## Calculated maximum atomic spin moment and band gap on the k-point mesh of crystals of three elements

We calculated the maximum atomic spin moment and band gap on the k-point mesh of 8 crystals of three elements. The method was PBE+U, and the program was VASP. The results are in the table. A gap below 0.1 eV counts as zero.

| crystal | max. spin moment of an atom (μB) | gap on the k-point mesh (eV) |
|---|---|---|
| EuIn3Au3 (Pmmn) | 6.74 | 0.00 |
| EuMnSe2 (Pnma) | 6.72 | 1.34 |
| Eu2Al5Ni3 (Ibam) | 6.69 | 0.00 |
| Mn4PtO5 (P2/m) | 4.55 | 0.00 |
| La8Mn4O17 (C2) | 4.50 | 0.88 |
| Fe3OF5 (C2/m) | 4.31 | 1.99 |
| Cr5AgO8 (Pmna) | 3.10 | 0.30 |
| Ca4Cr6O13 (I-43m) | 2.96 | 0.00 |

Maximum atomic spin moment and band gap on the k-point mesh showed no clear relation in this table.